**Crystals that contain osmium compared by maximum zone-centre phonon frequency without LO shift, formation energy, mean nearest-neighbour distance and minimum optical phonon frequency**

The table lists maximum zone-centre phonon frequency without LO shift, formation energy, mean nearest-neighbour distance and minimum optical phonon frequency for 7 crystals that contain osmium, calculated with PET-OMat-S in UPET 0.3.1.

| crystal | max. phonon at Γ, no LO shift (cm⁻¹) | formation energy (eV/atom) | mean nearest-neighbour distance (Å) | min. optical phonon at Γ (cm⁻¹) |
|---|---|---|---|---|
| OsBC (P-6m2) | 1175.02 | 0.836 | 1.95 | −241.19 |
| OsBC (P6_3mc) | 841.76 | 0.509 | 1.83 | −147.25 |
| Fe3OsB4 (Pm) | 726.20 | −0.244 | 1.98 | 134.45 |
| Co4OsN4 (P-43m) | 688.22 | 0.318 | 1.94 | 63.00 |
| Ru3OsAs8 (C2/m) | 300.34 | −0.318 | 2.47 | 91.23 |
| OsMo3 (Pm-3n) | 272.52 | −0.021 | 2.57 | 108.30 |
| CoOsSb4 (P2/m) | 254.48 | −0.072 | 2.58 | 89.82 |

The largest mean nearest-neighbour distance belongs to CoOsSb4, at 2.58 Å, and the smallest mean nearest-neighbour distance to OsBC (P6_3mc), at 1.83 Å. A higher maximum zone-centre phonon frequency without LO shift generally goes with a smaller mean nearest-neighbour distance here, though not in every case. The tendency fails for OsBC (P-6m2) compared with OsBC (P6_3mc). Its maximum zone-centre phonon frequency without LO shift is higher (1175.02 cm⁻¹ against 841.76 cm⁻¹), but its mean nearest-neighbour distance is larger (1.95 Å against 1.83 Å). The table lists imaginary phonon frequencies as negative numbers. Any such value means the structure is unstable in this form.